## A look at change in volume per atom, substitution energy and distance to the site's neighbours across point defects in crystals that contain hafnium

Here are 8 point defects in crystals that contain hafnium, and for each one we've got the change in volume per atom, substitution energy and distance to the site's neighbours, computed with PET-OMat-S using UPET.

| crystal | crystal structure | defect | change in volume (%) | substitution energy (eV) | mean distance to neighbours (Å) |
|---|---|---|---|---|---|
| ZrHfGe2O8 | I-4 | Nb-doped, cell of 24 atoms | 1.811 | -1.84 | 1.9186 |
| Hf5TiN6 | P-3m1 | Ta-doped, cell of 48 atoms | -0.385 | 1.67 | 2.2419 |
| Hf2Ta2NbC5 | C2/m | B-doped, cell of 30 atoms | 0.563 | 0.11 | 2.2855 |
| HfC | P6_3mc | B-doped, cell of 32 atoms | -2.163 | 1.89 | 2.2868 |
| Hf3Ge3N8 | R3 | S-doped, cell of 28 atoms | 4.247 | -0.36 | 2.4047 |
| Hf2S | Cmcm | Cl-doped, −0.75% biaxial strain in the (11-20) plane, cell of 24 atoms | -0.180 | 1.54 | 2.6700 |
| Zr3Hf | P6_3/mmc | W-doped, cell of 24 atoms | -1.494 | 1.49 | 3.1358 |
| ZrHf | WC type | Na-doped, cell of 36 atoms | 0.250 | 1.73 | 3.2333 |

Of all the crystals listed, B-doped HfC comes out with the highest substitution energy, 1.89 eV, while Nb-doped ZrHfGe2O8 has the lowest, -1.84 eV. Change in volume per atom and substitution energy mostly pull in opposite directions in this table. It doesn't hold for Na-doped ZrHf compared with W-doped Zr3Hf. Its change in volume per atom is larger (0.250 % against -1.494 %), yet its substitution energy, at 1.73 eV, is higher than that of W-doped Zr3Hf, at 1.49 eV.